The table lists mean nearest-neighbour distance and longitudinal speed of sound for 6 crystals of space group P6_3/mmc. All values were calculated with r2SCAN+rVV10 in the unnamed plane-wave code.

\begin{tabular}{lrr}
\hline
crystal & mean nearest-neighbour distance (Å) & longitudinal speed of sound (km/s) \\
\hline
TaB2 & 1.95 & 7.38 \\
Pb3BPO3 & 2.03 & 3.35 \\
WB2 & 1.93 & 7.25 \\
MoB2 & 1.93 & 9.39 \\
Ba3BPO3 & 2.14 & 4.42 \\
CrB2 & 1.85 & 11.05 \\
\hline
\end{tabular}

- For longitudinal speed of sound, the top value is 11.05 km/s, for CrB2. The bottom value is 3.35 km/s, for Pb3BPO3.
- Longitudinal speed of sound and mean nearest-neighbour distance tend to move in opposite directions. Where the longitudinal speed of sound is higher, the mean nearest-neighbour distance is mostly smaller.
- An example that breaks the trend is TaB2, whose longitudinal speed of sound of 7.38 km/s is higher than the 7.25 km/s of WB2, but whose mean nearest-neighbour distance of 1.95 Å is larger than the 1.93 Å of WB2.
- The series CrB2 11.05 km/s, MoB2 9.39 km/s, WB2 7.25 km/s replaces one element by the next one down its group. The longitudinal speed of sound decreases every time.